Here we look at 14 films with (010) faces. The table shows their work function and density of states near the Fermi level. We calculated these values with r2SCAN, using the unnamed code. Keep in mind how the structures were prepared. They were relaxed earlier with PBE.

| crystal | crystal structure | film | work function (eV) | DOS within 0.2 eV of the Fermi level (states/eV per atom) |
|---|---|---|---|---|
| Zr3TiN2(010) | Amm2 | 3.8 Å | 3.503 | 0.9 |
| Hf2TiWC4(010) | C2/m | 7.9 Å | 3.580 | 0.3 |
| Ti2SiGe(010) | C2/m | 3.7 Å | 3.861 | 1.2 |
| Zr3RuW2Si3(010) | Amm2 | 18.3 Å | 3.902 | 0.6 |
| K2SiPbTe4(010) | C2/m | 10.5 Å | 4.067 | 0.3 |
| Ti2AlSi(010) | – | 7 Å, Al at the surface | 4.296 | 0.8 |
| Al2NiCu(010) | Cm | 8.7 Å | 4.408 | 0.4 |
| Ta3CN2(010) | Amm2 | 18.4 Å | 4.507 | 0.3 |
| WSiGe(010) | Pmmn | 16.1 Å | 4.596 | 0.4 |
| Fe3CoNiPt(010) | Amm2 | 5.6 Å | 4.637 | 0.8 |
| Ni3Te2(010) | P2_1/m | 5.7 Å | 4.705 | 0.8 |
| MnFe2Co(010) | Imm2 | 8.1 Å | 4.766 | 0.8 |
| PdPtSiGe(010) | Pmc2_1 | 6.2 Å | 4.832 | 0.5 |
| Mn2WB4(010) | Immm | 7.7 Å | 5.041 | 0.4 |

Which crystal has the largest work function? The answer is Mn2WB4(010), with 5.041 eV. The smallest work function is found for Zr3TiN2(010), with 3.503 eV. Does the density of states near the Fermi level depend on the work function here? The table gives no clear sign of it. Some crystals contain titanium. There are 4 of them. On average, their work function is 3.810 eV. For the others, the average is 4.546 eV.